Table below has 11 crystals of space group Pmm2. Columns: density, mean nearest-neighbour distance and maximum zone-centre phonon frequency without LO shift. All values calculated with PET-MAD-S 1.6 in UPET 0.3.1.

```json
[
  {"crystal": "YGaH2S2", "density (g/cm³)": 4.51, "mean nearest-neighbour distance (Å)": 2.1752, "max. phonon at Γ, no LO shift (cm⁻¹)": 1279},
  {"crystal": "Ti2V2Si3Ge", "density (g/cm³)": 5.17, "mean nearest-neighbour distance (Å)": 2.4913, "max. phonon at Γ, no LO shift (cm⁻¹)": 432},
  {"crystal": "HfTaNb2Si4", "density (g/cm³)": 8.35, "mean nearest-neighbour distance (Å)": 2.6062, "max. phonon at Γ, no LO shift (cm⁻¹)": 392},
  {"crystal": "ZrNb3Si4", "density (g/cm³)": 6.05, "mean nearest-neighbour distance (Å)": 2.6089, "max. phonon at Γ, no LO shift (cm⁻¹)": 391},
  {"crystal": "AlGaBiP", "density (g/cm³)": 5.43, "mean nearest-neighbour distance (Å)": 2.5008, "max. phonon at Γ, no LO shift (cm⁻¹)": 381},
  {"crystal": "ZrNbSiGe", "density (g/cm³)": 6.74, "mean nearest-neighbour distance (Å)": 2.6633, "max. phonon at Γ, no LO shift (cm⁻¹)": 358},
  {"crystal": "BaCaCu2Si2", "density (g/cm³)": 4.39, "mean nearest-neighbour distance (Å)": 2.6371, "max. phonon at Γ, no LO shift (cm⁻¹)": 328},
  {"crystal": "Ba2TiSnSe6", "density (g/cm³)": 5.11, "mean nearest-neighbour distance (Å)": 2.6530, "max. phonon at Γ, no LO shift (cm⁻¹)": 318},
  {"crystal": "Ba2HfTiSe6", "density (g/cm³)": 5.93, "mean nearest-neighbour distance (Å)": 2.7234, "max. phonon at Γ, no LO shift (cm⁻¹)": 262},
  {"crystal": "CsLaTeSe", "density (g/cm³)": 3.77, "mean nearest-neighbour distance (Å)": 3.1000, "max. phonon at Γ, no LO shift (cm⁻¹)": 168},
  {"crystal": "Ag3Sb", "density (g/cm³)": 9.34, "mean nearest-neighbour distance (Å)": 2.9153, "max. phonon at Γ, no LO shift (cm⁻¹)": 140}
]
```

Most crystals here follow one pattern. The higher the maximum zone-centre phonon frequency without LO shift, the smaller the mean nearest-neighbour distance. A few break it. One case that does not fit: HfTaNb2Si4 against AlGaBiP. The maximum zone-centre phonon frequency without LO shift of HfTaNb2Si4 is higher (392 cm⁻¹ against 381 cm⁻¹). Its mean nearest-neighbour distance is larger (2.6062 Å against 2.5008 Å).